### Results for crystals of space group R-3m: band gaps

Calculations with mTASK, carried out in VASP, provided the band gaps of the 9 crystals of space group R-3m given in the table. The crystal structures were relaxed beforehand with r2SCAN. The mean atomic mass depends only on the chemical formula and is therefore not a result of the calculations. Whether every one of these crystals can be synthesised cannot be determined from such calculations, and some are known only as hypothetical structures.

```
crystal   band gap (eV)  mean atomic mass (u)
GaSb              0.570                  95.7
CdCN2             3.613                  38.1
Al2AsCNO          0.000                  28.5
LuAl2CNO          0.936                  45.2
Sn2SO3            3.441                  52.9
ScAl2CNO          0.915                  23.5
YAl2CNO           0.893                  30.8
GaCuO2            1.706                  41.3
Pb2Se3S           0.153                 113.9
```

The band gap does not follow the mean atomic mass in any clear way for these crystals.